# Mean nearest-neighbour distance, longitudinal speed of sound and density of states near the Fermi level of crystals that contain vanadium

For 8 crystals that contain vanadium, the table gives mean nearest-neighbour distance, longitudinal speed of sound and density of states near the Fermi level. The values come from PBE calculations that I run in the unnamed code.

```
crystal    structure  mean nearest-neighbour distance (Å)  longitudinal speed of sound (km/s)  DOS within 0.2 eV of the Fermi level (states/eV per atom)
HfVN2          P-6m2                               2.1469                               6.603                                                      0.463
HfVN2           Pmmn                               2.1456                               6.695                                                      0.487
VW2N3           Amm2                               2.1444                               6.938                                                      0.516
V2W      cubic Laves                               2.6159                               5.707                                                      0.550
VO2         fluorite                               2.0557                               8.831                                                      0.687
VN         rock salt                               2.0584                               9.295                                                      0.869
TiVW2           P2/m                               2.6614                               4.893                                                      1.236
ZrV2     cubic Laves                               2.7490                               4.839                                                      2.063
```

I see a tendency for the mean nearest-neighbour distance to be smaller in crystals whose longitudinal speed of sound is higher. Against this tendency, VN has a higher longitudinal speed of sound than VO2 (9.295 km/s against 8.831 km/s) and yet a larger mean nearest-neighbour distance (2.0584 Å against 2.0557 Å).